This table presents the minimum direct gap and effective hole mass of 10 crystals of space group P1. The values were computed with PBEsol using the unnamed plane-wave code. The mean atomic mass given in the table is derived from the composition rather than from the calculations.

\begin{tabular}{lrrr}
\hline
crystal & minimum direct gap (eV) & hole mass (mₑ) & mean atomic mass (u) \\
\hline
SiGe2SnO8 & 3.4 & 3.7 & 35.00 \\
SiGeSn2O8 & 2.6 & 1.5 & 38.84 \\
ZrHf2Si3N8 & 2.6 & 1.6 & 46.04 \\
Ba3SrMo4O16 & 4.0 & 3.2 & 47.47 \\
AlGaCu2SeS3 & 1.0 & 0.4 & 49.87 \\
Al3Ga2InAs2P4 & 1.4 & 0.2 & 50.75 \\
ZnBe2Cd3S6 & 1.9 & 0.4 & 51.08 \\
Ge3Se4O2 & 1.5 & 1.0 & 62.86 \\
ScAlGa4In2Se12 & 0.8 & 0.8 & 76.41 \\
Zn2HgSe3 & 0.5 & 0.5 & 94.71 \\
\hline
\end{tabular}

The extremes of the effective hole mass in this set are SiGe2SnO8, at 3.7 mₑ, and Al3Ga2InAs2P4, at 0.2 mₑ, the former being the largest and the latter the smallest. As a rule, those crystals whose minimum direct gap is larger also have an effective hole mass that is larger. Not every pair follows the trend. Al3Ga2InAs2P4, whose minimum direct gap is larger than that of Zn2HgSe3 (1.4 eV versus 0.5 eV), has an effective hole mass of 0.2 mₑ, which is smaller than the 0.5 mₑ found for Zn2HgSe3. Similarly, whereas ZnBe2Cd3S6 has a larger minimum direct gap than ScAlGa4In2Se12 (1.9 eV and 0.8 eV respectively), the effective hole mass of ZnBe2Cd3S6 is smaller than that of ScAlGa4In2Se12, with values of 0.4 mₑ and 0.8 mₑ. Averaged over the 4 crystals that contain oxygen, the effective hole mass is 2.4 mₑ. For the remaining crystals the average is 0.7 mₑ.